Crystals of three elements compared by Young's modulus and elastic constant C13

Each row is one of 16 crystals of three elements, with its calculated Young's modulus and elastic constant C13. The method was MACE-MPA-0, and the program was MACE 0.3.16.

| crystal | structure | Young's modulus (GPa) | C13 (GPa) |
|---|---|---|---|
| CsIBr2 | R-3m | 10.2 | 4.1 |
| Rb5AuSb2 | R-3m | 12.0 | 6.7 |
| ZrWS4 | I-4 | 10.8 | 18.3 |
| LaCeH6 | R-3m | 113.5 | 22.7 |
| LiTi2Ag | P4mm | 69.0 | 41.5 |
| Ca3AlN3 | P4/mmm | 103.1 | 44.6 |
| Cu2SeS | P3m1 | 46.6 | 49.9 |
| TiTaGe2 | P4/mmm | 167.1 | 51.5 |
| MgSc2O4 | R3m | 140.8 | 76.4 |
| MgGeN2 | P-6m2 | 171.1 | 82.7 |
| Co3Cu3Sn2 | R-3m | 92.8 | 93.1 |
| Sc2GaN3 | P-3m1 | 289.6 | 93.9 |
| Zr4HfN5 | I4/m | 329.8 | 137.8 |
| NiPt3Si4 | I4mm | 182.3 | 138.2 |
| HfTi2N3 | P-3m1 | 376.1 | 165.8 |
| Ti3VO6 | R3 | 157.6 | 173.0 |

At the top for Young's modulus stands HfTi2N3, with 376.1 GPa. At the bottom stands CsIBr2, with 10.2 GPa. Sort the rows by Young's modulus, and the elastic constant C13 mostly rises along with it.

Compare Sc2GaN3 with Ti3VO6. The Young's modulus is 289.6 GPa for Sc2GaN3 and 157.6 GPa for Ti3VO6. The elastic constant C13 is 93.9 GPa and 173.0 GPa. So Sc2GaN3 has the higher Young's modulus and yet the lower elastic constant C13. A further exception: LaCeH6 has a higher Young's modulus than Cu2SeS (113.5 GPa vs. 46.6 GPa), but its elastic constant C13 is lower (22.7 GPa vs. 49.9 GPa). The 5 crystals that contain nitrogen have a mean Young's modulus of 253.9 GPa. The others average 91.2 GPa.